**Computed surface energy and mean nearest-neighbour distance of films with (001) faces that contain oxygen**

Below are 14 films with (001) faces that contain oxygen. Their surface energy and mean nearest-neighbour distance come from PET-MAD-S 1.6 calculations carried out in UPET.

| crystal | crystal structure | film | surface energy (J/m²) | mean nearest-neighbour distance (Å) |
|---|---|---|---|---|
| GeO2(001) | rutile | 7.2 Å | 2.4 | 1.82 |
| TiSi2O6(001) | C2/c | 10.1 Å | 2.0 | 1.64 |
| HfO2(001) | Pbca | 10.2 Å | 1.9 | 2.03 |
| Ti2GeO6(001) | C2 | 11.9 Å | 1.8 | 1.73 |
| MgGeO3(001) | C2/c | 7.6 Å | 1.5 | 1.77 |
| ZrTiO4(001) | P2/c | 5.2 Å | 1.2 | 1.89 |
| CaTiO3(001) | Pnma | 10.7 Å | 1.2 | 1.95 |
| ZnWO4(001) | P2/c | 10.0 Å | 1.0 | 1.82 |
| TiO2(001) | P2_1/c | 10.0 Å | 0.8 | 1.84 |
| LuVO4(001) | I4_1/a | 8.2 Å | 0.8 | 1.80 |
| SrWO4(001) | I4_1/a | 11.8 Å | 0.5 | 1.91 |
| SrCrO4(001) | P2_1/c | 10.3 Å | 0.4 | 1.78 |
| BiPO4(001) | Cmcm | 7.2 Å | 0.4 | 1.66 |
| Cs2O(001) | Pnnm | 10.5 Å | 0.3 | 2.83 |

GeO2(001) has the highest surface energy in the table, 2.4 J/m², and Cs2O(001) the lowest, 0.3 J/m². Knowing the mean nearest-neighbour distance of a crystal in this table says little about its surface energy. Averaged over the 3 crystals that contain germanium, the surface energy is 1.9 J/m². For the remaining crystals the mean is 1.0 J/m². With mean nearest-neighbour distances of 1.77 Å and 1.78 Å, MgGeO3(001) and SrCrO4(001) are almost equal in this respect. Their surface energies, 1.5 J/m² and 0.4 J/m², are not.